Crystals that contain lanthanum: volume per atom, formation energy and maximum atomic spin moment

PBE calculations in VASP gave the volume per atom, formation energy and maximum atomic spin moment listed here for 11 crystals that contain lanthanum. The column of mean atomic mass is taken from the formula alone.

```
crystal             mean atomic mass (u)  volume per atom (Å³)  formation energy (eV/atom)  max. spin moment of an atom (μB)
La2Fe3C6 (Cmmm)                     47.0                  10.8                       0.190                               1.6
La4InCo2Ge4 (C2/m)                  98.1                  22.9                      -0.672                               0.8
LaCr4Al8 (I4/mmm)                   43.3                  16.0                      -0.183                               1.1
SrLa3Co4P4 (P4mm)                   72.0                  21.3                      -0.931                               0.7
LaTl4NiAu (Pnma)                   173.2                  24.3                      -0.172                               0.0
La2VAlO6 (P4/mmm)                   45.2                  11.6                      -3.096                               1.6
La3TiO6 (P3m1)                      56.1                  15.0                      -3.129                               0.9
La3Cr3Bi4 (I-4)                    140.9                  28.4                      -0.234                               3.8
LaCoSO2 (Pmm2)                      52.4                  15.2                      -1.770                               0.4
La2Cr7Ni (I4_1md)                   70.0                  16.5                       0.367                               0.0
LaNdCo10 (Pmmm)                     72.7                  14.3                      -0.026                               2.7
```

Broadly, mean atomic mass and volume per atom rise together, so a higher mean atomic mass usually means a larger volume per atom. LaNdCo10 goes against this: its mean atomic mass is higher than that of LaCr4Al8 (72.7 u against 43.3 u), yet its volume per atom is smaller (14.3 Å³ against 16.0 Å³). The volume per atom is largest for La3Cr3Bi4, at 28.4 Å³, and smallest for La2Fe3C6, at 10.8 Å³. The 3 crystals that contain oxygen average 13.9 Å³ in volume per atom, the others 19.3 Å³.